Table below has 6 single layers. Columns: band gap and effective electron mass. All values calculated with rSCAN in GPAW 26.7.0. Structures were relaxed beforehand with a different method, r2SCAN.

| crystal | band gap (eV) | electron mass (mₑ) |
|---|---|---|
| TiSn3S8 | 0.8 | 0.46 |
| InBr3 | 3.5 | 0.68 |
| In4Se3S | 2.0 | 0.21 |
| In4SeS3 | 2.1 | 0.24 |
| InCl3 | 4.5 | 0.83 |
| InI3 | 2.2 | 1.29 |

Trend: larger band gap, larger effective electron mass. It holds for most rows, not all. One case that does not fit: InBr3 against InI3. The band gap of InBr3 is larger (3.5 eV against 2.2 eV). Its effective electron mass is smaller (0.68 mₑ against 1.29 mₑ).